Crystals of space group P4/mmm: calculated maximum zone-centre phonon frequency without LO shift, volume per atom and transverse speed of sound

The maximum zone-centre phonon frequency without LO shift, volume per atom and transverse speed of sound of 9 crystals of space group P4/mmm were calculated with SevenNet-l3i5 in SevenNet 0.13.0, and the results are collected in the following table. We should add that calculations like these do not establish that all of the crystals can be made. Some of them exist only on paper.

| crystal | max. phonon at Γ, no LO shift (cm⁻¹) | volume per atom (Å³) | transverse speed of sound (km/s) |
|---|---|---|---|
| Ba3CdP2O | 289 | 32.71 | 1.733 |
| GaInSe2 | 144 | 24.05 | 1.870 |
| Ho2ZnPd | 124 | 21.98 | 1.420 |
| Al4CuAg | 308 | 17.89 | 2.487 |
| YCd4AsO4 | 422 | 17.30 | 2.101 |
| TaNb4Mo5 | 202 | 17.04 | 2.094 |
| Ba2NbBiO6 | 635 | 16.39 | 2.861 |
| HfFe2W | 214 | 14.62 | 1.774 |
| Hf3Ti5N8 | 583 | 10.50 | 3.896 |

As a rule, though not without exceptions, a higher maximum zone-centre phonon frequency without LO shift goes together with a higher transverse speed of sound in this table. A case that runs against it is Ba3CdP2O, whose maximum zone-centre phonon frequency without LO shift of 289 cm⁻¹ exceeds the 144 cm⁻¹ of GaInSe2, while its transverse speed of sound of 1.733 km/s is lower than the value for GaInSe2, 1.870 km/s. The transverse speed of sound is highest for Hf3Ti5N8, at 3.896 km/s, and lowest for Ho2ZnPd, at 1.420 km/s.